### Computed maximum atomic spin moment, degree of spin polarisation near the Fermi level and density of states near the Fermi level of crystals of space group P6/mmm

Here are 9 crystals of space group P6/mmm with their maximum atomic spin moment, degree of spin polarisation near the Fermi level and density of states near the Fermi level, calculated with PBEsol using SIESTA.

| crystal | max. spin moment of an atom (μB) | degree of spin polarisation (%) | DOS within 0.2 eV of the Fermi level (states/eV per atom) |
|---|---|---|---|
| MnB2 | 1.68 | 0.67 | 0.314 |
| Mn3Ge2Pb | 1.98 | 27.46 | 0.463 |
| Mn3Ge2Sn | 1.96 | 19.38 | 0.465 |
| Mn3CdGe2 | 2.34 | 38.70 | 0.652 |
| CrB2 | 0.79 | 57.74 | 0.848 |
| Mn3ZnGe2 | 1.75 | 9.34 | 0.983 |
| CaNi5 | 0.48 | 48.73 | 1.222 |
| LaCo5 | 1.42 | 78.74 | 1.558 |
| NiPd | 0.80 | 62.91 | 1.598 |

In terms of degree of spin polarisation near the Fermi level, the range runs from 0.67 % for MnB2 up to 78.74 % for LaCo5. There is a tendency for a higher degree of spin polarisation near the Fermi level to come with a higher density of states near the Fermi level. Mn3Ge2Pb doesn't follow this. Its degree of spin polarisation near the Fermi level is higher than that of Mn3ZnGe2 (27.46 % against 9.34 %), yet its density of states near the Fermi level, 0.463 states/eV per atom, is lower than the 0.983 states/eV per atom of Mn3ZnGe2. Averaged over the 5 crystals that contain manganese, the degree of spin polarisation near the Fermi level comes to 19.11 %. For the rest it is 62.03 %.